## Calculated Young's modulus and volume per atom of crystals of two elements

For 20 crystals of two elements, we calculated the Young's modulus and volume per atom with revPBE, using SIESTA 5.4.2. The results are collected in the table below. The mean atomic mass is not a result of the calculations. It follows directly from the formula.

```
crystal             Young's modulus (GPa)  volume per atom (Å³)  mean atomic mass (u)
TaC (NiAs type)                       442                 11.91                 96.48
TiN (rock salt)                       442                  9.76                 30.94
NbRh3 (Cu3Au type)                    359                 14.95                100.41
TaC (WC type)                         351                 11.72                 96.48
ZrO2 (rutile)                         241                 13.24                 41.07
TaC (zinc blende)                     211                 14.22                 96.48
NbW (Cmmm)                            204                 17.18                138.37
InPt3 (Cu3Au type)                    168                 16.96                175.01
CuPt3 (Cu3Au type)                    162                 15.01                162.20
Pd3Pt (Cu3Au type)                    138                 15.51                128.59
Al2Pt (P4/mmm)                        119                 18.10                 83.01
AlAs (wurtzite)                        97                 24.12                 50.95
GaAs (zinc blende)                     96                 24.95                 72.32
Mg4N (Pm-3m)                           96                 17.86                 22.25
AlSb (wurtzite)                        73                 30.91                 74.37
Li3Au (Cu3Au type)                     43                 16.00                 54.45
BaSr (CsCl type)                       33                 55.93                112.48
BaSr3 (Fm-3m)                          30                 54.53                100.05
HgO (wurtzite)                         17                 18.75                108.29
NaBr (P6_3/mmc)                        11                 35.40                 51.45
```

As a rule, the volume per atom tends to be smaller where the Young's modulus is higher. Against the tendency, the volume per atom of Al2Pt is larger than that of Li3Au (18.10 Å³ against 16.00 Å³), even though Al2Pt has the higher Young's modulus (119 GPa against 43 GPa). If we take only the 3 crystals that contain carbon, the mean Young's modulus is 335 GPa, compared with 137 GPa for the remaining ones.